Calculated band gaps of crystals that contain phosphorus

We calculated the band gaps of 10 crystals that contain phosphorus. The calculations used HSE06@PBE and were run in GPAW. Relaxation of the structures was done earlier, with PBEsol. The formula alone gives the mean atomic mass. No calculation was needed for it.

```
crystal      structure  band gap (eV)  mean atomic mass (u)
KNa5P2           P-6m2           0.81                 27.00
AlIn5P6             Cm           1.72                 65.58
AlBPN              R3m           1.55                 20.69
AlIn3AsP3         Amm2           1.67                 67.41
AlGa2InP4           Cm           2.04                 50.64
Al2AsPO8           I-4           6.67                 23.99
B3SbAsP           P3m1           1.08                 43.35
Al6GaBP8         F-43m           1.89                 30.64
Al8AsP7           P3m1           2.54                 31.72
Al7Ga2As6P3         Cm           2.07                 48.38
```

The band gap is largest for Al2AsPO8 (6.67 eV) and smallest for KNa5P2 (0.81 eV). In this table, the band gap and the mean atomic mass show no clear relation.